## Table of gap between filled and empty levels and substitution energy for phosphorus-doped crystals that contain oxygen

The following gap between filled and empty levels and substitution energy of 10 phosphorus-doped crystals that contain oxygen were calculated with SIESTA at the PBEsol level.

| crystal | crystal structure | defect | gap between filled and empty levels (eV) | substitution energy (eV) |
|---|---|---|---|---|
| SiO2 | C2 | P-doped, cell of 24 atoms | 1.269 | 5.7 |
| TaNbO5 | P2/m | P-doped, cell of 28 atoms | 0.751 | 5.5 |
| Y2TaNbO8 | C2 | P-doped, cell of 24 atoms | 0.218 | 7.5 |
| WPbO4 | I4_1/a | P-doped, cell of 24 atoms | 0.209 | 5.9 |
| Al2O3 | R3m | P-doped, cell of 35 atoms | 0.187 | 8.8 |
| Na3SbO3 | I-43m | P-doped, cell of 28 atoms | 0.164 | 5.0 |
| MgZnCdO3 | P3m1 | P-doped, cell of 24 atoms | 0.000 | 5.3 |
| HfTiO4 | P2_1/m | P-doped, cell of 48 atoms | 0.000 | 6.9 |
| Mg2TiO4 | Imma | P-doped, cell of 28 atoms | 0.000 | 7.7 |
| GeSnO4 | Cmmm | P-doped, cell of 24 atoms | 0.000 | 5.5 |

The substitution energy ranges from 5.0 eV for P-doped Na3SbO3 to 8.8 eV for P-doped Al2O3. The gap between filled and empty levels and the substitution energy show no clear relation in this table. All defects are in the neutral state. Their energies refer to exchange of atoms with the pure elements.